**Band gaps of crystals of space group I4/mmm**

We calculate the band gaps of 7 crystals of space group I4/mmm with LDA, running FLEUR, and collect the results in this table. Before these calculations, we relax all crystal structures with r2SCAN. The mean atomic mass column needs only the formula of each crystal, not a calculation.

| crystal | band gap (eV) | mean atomic mass (u) |
|---|---|---|
| Hf2Ta3C5 | 0.0 | 96 |
| CaO2 | 2.8 | 24 |
| Bi2SeO2 | 0.3 | 106 |
| BaO2 | 2.1 | 56 |
| InCuPd2 | 0.0 | 98 |
| Cu2AgPt | 0.0 | 108 |
| SrO2 | 2.7 | 40 |

The mean atomic mass and the band gap tend to move in opposite directions: a higher mean atomic mass usually comes with a smaller band gap. Compare Bi2SeO2 with Hf2Ta3C5: Bi2SeO2 has a higher mean atomic mass (106 u against 96 u), and still its band gap is larger (0.3 eV against 0.0 eV).

The band gap falls steadily as one element moves down its group: CaO2 2.8 eV, SrO2 2.7 eV, BaO2 2.1 eV. The mean band gap is 2.0 eV among the 4 crystals that contain oxygen and 0.0 eV among the others.